**Results for crystals that contain zirconium: band gap, density and volume per atom**

This table holds the calculated band gap, density and volume per atom of 8 crystals that contain zirconium. The calculations were done in the unnamed code at the r2SCAN+D3(BJ)-ATM level. Unlike the other columns, the mean atomic mass is simply worked out from the formula.

| crystal | structure | band gap (eV) | density (g/cm³) | mean atomic mass (u) | volume per atom (Å³) |
|---|---|---|---|---|---|
| Zr2HfAlN | Cmcm | 0.000 | 7.82 | 80 | 17.1 |
| ZrTi3N4O2 | Amm2 | 1.061 | 3.60 | 32 | 14.9 |
| Zr4NbO10 | Immm | 0.000 | 6.34 | 41 | 10.8 |
| ZrSiO4 | F-43m | 5.445 | 2.18 | 31 | 23.3 |
| Zr2CN | P4/mmm | 0.000 | 6.94 | 52 | 12.5 |
| Zr3Mo3C2N4 | P-3m1 | 0.000 | 7.68 | 53 | 11.6 |
| Ba3Zr2S7 | I4/mmm | 0.797 | 4.25 | 68 | 26.6 |
| ZrHf2Se6 | P-31m | 0.767 | 6.66 | 102 | 25.6 |

In most cases, the crystal with the larger band gap has the lower density. An exception: ZrHf2Se6 has a band gap of 0.767 eV and Zr4NbO10 one of 0.000 eV, so the band gap of ZrHf2Se6 is larger. Even so, the density of ZrHf2Se6 (6.66 g/cm³) is higher than that of Zr4NbO10 (6.34 g/cm³).